**Computed Fermi velocity, lattice parameter a and density of states near the Fermi level for a set of crystals of the CsCl type**

The table below lists the Fermi velocity, lattice parameter a and density of states near the Fermi level of 10 crystals of the CsCl type, all calculated with RPBE in GPAW 26.7.0.

```json
[
  {"crystal": "BSb", "mean Fermi velocity (×10⁵ m/s)": 13.5, "a (Å)": 3.22, "DOS within 0.2 eV of the Fermi level (states/eV per atom)": 0.490},
  {"crystal": "AlNi", "mean Fermi velocity (×10⁵ m/s)": 7.1, "a (Å)": 2.92, "DOS within 0.2 eV of the Fermi level (states/eV per atom)": 0.434},
  {"crystal": "ScPt", "mean Fermi velocity (×10⁵ m/s)": 6.9, "a (Å)": 3.33, "DOS within 0.2 eV of the Fermi level (states/eV per atom)": 0.625},
  {"crystal": "TiRu", "mean Fermi velocity (×10⁵ m/s)": 6.9, "a (Å)": 3.10, "DOS within 0.2 eV of the Fermi level (states/eV per atom)": 0.257},
  {"crystal": "HfRu", "mean Fermi velocity (×10⁵ m/s)": 6.6, "a (Å)": 3.27, "DOS within 0.2 eV of the Fermi level (states/eV per atom)": 0.235},
  {"crystal": "ZrRu", "mean Fermi velocity (×10⁵ m/s)": 6.4, "a (Å)": 3.29, "DOS within 0.2 eV of the Fermi level (states/eV per atom)": 0.322},
  {"crystal": "AgRe", "mean Fermi velocity (×10⁵ m/s)": 4.8, "a (Å)": 3.18, "DOS within 0.2 eV of the Fermi level (states/eV per atom)": 0.994},
  {"crystal": "TiW", "mean Fermi velocity (×10⁵ m/s)": 4.3, "a (Å)": 3.20, "DOS within 0.2 eV of the Fermi level (states/eV per atom)": 1.725},
  {"crystal": "ScGa", "mean Fermi velocity (×10⁵ m/s)": 4.2, "a (Å)": 3.39, "DOS within 0.2 eV of the Fermi level (states/eV per atom)": 0.494},
  {"crystal": "AlCo", "mean Fermi velocity (×10⁵ m/s)": 3.0, "a (Å)": 2.88, "DOS within 0.2 eV of the Fermi level (states/eV per atom)": 0.463}
]
```

No clear link between density of states near the Fermi level and lattice parameter a emerges from these rows.